Calculated elastic constant C11 and formation energy of crystals of space group Fm-3m

For this entry we calculated the elastic constant C11 and formation energy of 11 crystals of space group Fm-3m, using MACE-MPA-0 as implemented in MACE. We list the mean atomic mass for reference only, since it comes from the formula and not from the calculations.

```
crystal    C11 (GPa)  formation energy (eV/atom)  mean atomic mass (u)
Na2TaNbO6     393.86                      -2.679                    42
K2TaNbO6      356.83                      -2.706                    45
Rb2TaNbO6     344.57                      -2.609                    54
KLaZr2O6      325.80                      -3.188                    46
K2HfRuO6      310.33                      -2.095                    45
HfTaPb2O6     276.47                      -2.467                    87
SrSn2PbO6     250.66                      -1.926                    63
CuAg7         105.77                       0.046                   102
LiRePb2O6      99.36                      -1.604                    70
Ag3Mo          91.74                       0.644                   105
Li6FeCl8       49.59                      -1.688                    25
```

The elastic constant C11 ranges from 49.59 GPa for Li6FeCl8 up to 393.86 GPa for Na2TaNbO6. On the whole, the formation energy goes down as the elastic constant C11 goes up. Expect some exceptions. For Na2TaNbO6 and KLaZr2O6 the rule breaks down. The elastic constant C11 is 393.86 GPa for Na2TaNbO6 and 325.80 GPa for KLaZr2O6, while the formation energy is -2.679 eV/atom for Na2TaNbO6 and -3.188 eV/atom for KLaZr2O6, so the formation energy of Na2TaNbO6 is higher. Averaged over the 8 crystals that contain oxygen, the elastic constant C11 is 294.74 GPa, compared with 82.37 GPa for the remaining ones.